Calculations with r2SCAN in VASP supplied the band gaps shown here for 9 crystals of three elements. Prior to these calculations, rev-vdW-DF2 was used to relax the structures. Mean atomic mass is not a calculated result but follows from the chemical formula.

```
crystal,structure,band gap (eV),mean atomic mass (u)
AlBN2,C2/m,3.1,16.5
Ge4Se3S,Pm,1.0,69.9
Al3B5P8,Pmm2,0.9,23.9
CdSnO2,Pm,0.7,65.8
Zr4Se5S3,P3m1,0.5,71.3
In5Cu2Ag5,P3m1,0.0,103.4
GePb4C3,R3m,0.0,117.2
AlBSb2,C2/m,0.0,70.3
TaWSe4,P-6m2,0.0,113.4
```

Splitting the table, the 3 crystals that contain boron average 1.3 eV in band gap, while the others average 0.4 eV. In general, a higher mean atomic mass goes with a smaller band gap in this table. Consider Ge4Se3S and Al3B5P8. Although the mean atomic mass of Ge4Se3S is higher (69.9 u against 23.9 u), its band gap is larger: 1.0 eV against 0.9 eV.